### Computed mean nearest-neighbour distance, formation energy and band gap of crystals of space group P3m1

Calculations with TM in VASP supply the mean nearest-neighbour distance, formation energy and band gap of 12 crystals of space group P3m1, and the table collects the results. The mean atomic mass given in the table is not a result of the calculations but follows directly from the chemical formula.

| crystal | mean nearest-neighbour distance (Å) | formation energy (eV/atom) | mean atomic mass (u) | band gap (eV) |
|---|---|---|---|---|
| Cd5HgTe4Se2 | 2.7407 | -0.34 | 119 | 0.3 |
| BeCd5Te4Se2 | 2.6475 | -0.34 | 103 | 0.5 |
| In3NiAg | 2.6859 | -0.09 | 102 | 0.0 |
| In3NiPd | 2.6793 | -0.35 | 102 | 0.0 |
| SiGe3 | 2.4008 | 0.02 | 61 | 0.2 |
| ScIn5N6 | 2.1480 | -0.26 | 59 | 0.3 |
| Ge3C | 2.1159 | 0.53 | 57 | 0.0 |
| ScGa5N6 | 1.9686 | -0.69 | 40 | 2.0 |
| GaSiCN | 1.8529 | -0.48 | 31 | 3.0 |
| TiSi2C3 | 1.9070 | -0.18 | 23 | 1.2 |
| ScAl5N6 | 1.9073 | -1.42 | 22 | 2.9 |
| AlSiCN | 1.8454 | -0.86 | 20 | 3.3 |

Going down a group for one element while keeping the rest fixed, as in ScAl5N6 2.9 eV, ScGa5N6 2.0 eV, ScIn5N6 0.3 eV, the band gap decreases steadily. A general trend links the two properties, in that a larger band gap usually comes with a smaller mean nearest-neighbour distance. Cd5HgTe4Se2 and Ge3C run against this tendency. Cd5HgTe4Se2 has the larger band gap (0.3 eV against 0.0 eV), while its mean nearest-neighbour distance of 2.7407 Å is larger than the 2.1159 Å of Ge3C. Among the crystals in the table, 5 contain nitrogen. Their mean band gap is 2.3 eV, whereas the mean for the others is 0.3 eV.